### Density, minimum optical phonon frequency and maximum atomic spin moment for a set of crystals of space group R-3m

Calculations with PBEsol in the unnamed code were carried out for 7 crystals of space group R-3m, and the resulting density, minimum optical phonon frequency and maximum atomic spin moment are collected in the table. The mean atomic mass in the table is not a result of the calculations but follows directly from the formula.

```
crystal	mean atomic mass (u)	density (g/cm³)	min. optical phonon at Γ (cm⁻¹)	max. spin moment of an atom (μB)
RePbF6	63.4	7.636	-54	1.679
CoCu3	62.4	9.353	89	1.579
BaReF6	54.7	6.165	-38	1.692
SrReF6	48.5	5.976	-54	1.688
CaReF6	42.5	5.600	-66	1.681
MgCuO2	30.0	5.324	142	0.613
NaNiO2	28.4	4.859	186	0.739
```

The highest minimum optical phonon frequency in the table is found for NaNiO2 (186 cm⁻¹), and the lowest minimum optical phonon frequency for CaReF6 (−66 cm⁻¹). Maximum atomic spin moment and minimum optical phonon frequency run roughly against each other: the crystals with a larger maximum atomic spin moment mostly have a lower minimum optical phonon frequency. An exception is found for BaReF6 and CaReF6: BaReF6 has the larger maximum atomic spin moment of the two (1.692 μB against 1.681 μB), yet its minimum optical phonon frequency is higher (−38 cm⁻¹ against −66 cm⁻¹). The series CaReF6 −66 cm⁻¹, SrReF6 −54 cm⁻¹, BaReF6 −38 cm⁻¹ differs only in one element, taken from successive rows of the same group. The minimum optical phonon frequency rises steadily along it. Negative values in the phonon table are used to denote imaginary frequencies, and an imaginary frequency indicates that the structure is not stable in this form.